Worked example: shear modulus, density and elastic constant C13 of crystals of space group P3m1 that contain sulfur

Let us work through a set of 9 crystals of space group P3m1 that contain sulfur. Their shear modulus, density and elastic constant C13 were calculated with MACE at the MACE-MPA-0 level and are listed below.

```
crystal     shear modulus (GPa)  density (g/cm³)  C13 (GPa)
CaTiSO2                   38.66              3.6       77.6
Cu4SeS3                   19.55              4.7       51.7
ZnBeCdS3                  25.86              3.9       38.5
BeCd3Se2S2                17.91              4.7       37.1
ZnCd2S3                   18.07              4.4       35.8
MgHgS2                    14.72              4.8       34.2
MgZn3TeS3                 21.55              4.0       33.6
Cd2Hg2SeS3                13.46              6.0       32.2
Hg6TeSe2S3                13.51              7.3       27.2
```

- Of all the crystals listed, Hg6TeSe2S3 has the highest density, 7.3 g/cm³, while CaTiSO2 has the lowest, 3.6 g/cm³.
- As a rule, a higher density tends to come with a lower shear modulus in this table, though not in every case.
- Compare Cu4SeS3 and ZnCd2S3. Cu4SeS3 has the higher density, 4.7 g/cm³ against 4.4 g/cm³. But its shear modulus, 19.55 GPa, is higher than the 18.07 GPa of ZnCd2S3.
- The mean density is 6.0 g/cm³ for the 3 crystals that contain mercury and 4.2 g/cm³ for those that do not.